We calculated the band gaps of 10 crystals of three elements with vdW-DF2. The runs were done in VASP 6.6.1. The table shows the results. All structures had been relaxed with HSE06 first. That is a different method from the one used here. The calculations do not give the mean atomic mass. The formula does.

| crystal | mean atomic mass (u) | band gap (eV) |
|---|---|---|
| AuSbTe (C2/c) | 148.78 | 0.4 |
| Ga2GeTe (I-42d) | 84.92 | 0.0 |
| NiPbO2 (Cmcm) | 74.47 | 0.4 |
| BaNiO2 (Cmcm) | 57.01 | 0.6 |
| GaAgO2 (R-3m) | 52.40 | 0.8 |
| Sr2NF (Fd-3m) | 52.06 | 1.2 |
| SrNiO2 (Cmcm) | 44.58 | 0.5 |
| AlAgO2 (R-3m) | 41.71 | 1.7 |
| CaMoO4 (I4_1/a) | 33.34 | 3.6 |
| CaNiO2 (Cmcm) | 32.69 | 0.5 |

- The band gap and the mean atomic mass tend to move in opposite directions. A larger band gap mostly goes with a lower mean atomic mass.
- Compare Sr2NF and CaNiO2. Sr2NF has a larger band gap, 1.2 eV against 0.5 eV. Yet its mean atomic mass is higher, 52.06 u against 32.69 u.
- The largest value of the band gap is 3.6 eV, for CaMoO4. The smallest is 0.0 eV, for Ga2GeTe.